**Calculated mean nearest-neighbour distance and band gap for crystals of space group I-42d**

For 11 crystals of space group I-42d, we calculated the mean nearest-neighbour distance and band gap with N12, using VASP. The results are given below.

```
crystal  mean nearest-neighbour distance (Å)  band gap (eV)
MgGeBi2                                 2.79            0.0
ZnSnSb2                                 2.69            0.0
MgGeSb2                                 2.68            0.3
CdGeAs2                                 2.49            0.0
MgGeAs2                                 2.47            0.8
InCuSe2                                 2.47            0.0
Mg2SeS                                  2.46            3.1
LiGaSe2                                 2.44            2.2
ZnSnP2                                  2.40            1.2
AlInP2                                  2.39            1.9
AgGaS2                                  2.34            1.5
```

The band gap mostly decreases as the mean nearest-neighbour distance increases. The trend does not hold for Mg2SeS and AgGaS2. Although the mean nearest-neighbour distance of Mg2SeS is larger (2.46 Å compared with 2.34 Å), its band gap is larger, at 3.1 eV against 1.5 eV. A further exception involves MgGeSb2 and InCuSe2: MgGeSb2 has the larger mean nearest-neighbour distance (2.68 Å against 2.47 Å for InCuSe2), while its band gap (0.3 eV) is larger than that of InCuSe2 (0.0 eV).